# Crystals that contain hafnium: density and bulk modulus

Here the density and bulk modulus of 9 crystals that contain hafnium are shown. Each value was calculated in UPET 0.3.1, with PET-OMat-S as the method.

```
crystal             density (g/cm³)  bulk modulus (GPa)
ZrHfMo2O8 (Pmmm)               7.60               250.6
HfNb2CrC4 (R3m)                8.75               248.5
Zr3HfN4 (P-6m2)                8.76               234.3
HfTiV2Mo8 (Pmm2)               8.98               189.6
HfPdRuSi2 (I-4m2)              9.43               180.6
Li3Hf2Ir3B (R3m)              12.78               147.2
Zr2HfTiSi4Ge4 (C2)             6.65               117.8
Na2HfWO6 (C2)                  5.91                66.7
Hf2AlAsTe2 (P-4m2)             8.72                48.0
```

The density ranges from 5.91 g/cm³ for Na2HfWO6 to 12.78 g/cm³ for Li3Hf2Ir3B. If the bulk modulus and the density of the crystals are compared, no clear pattern is found.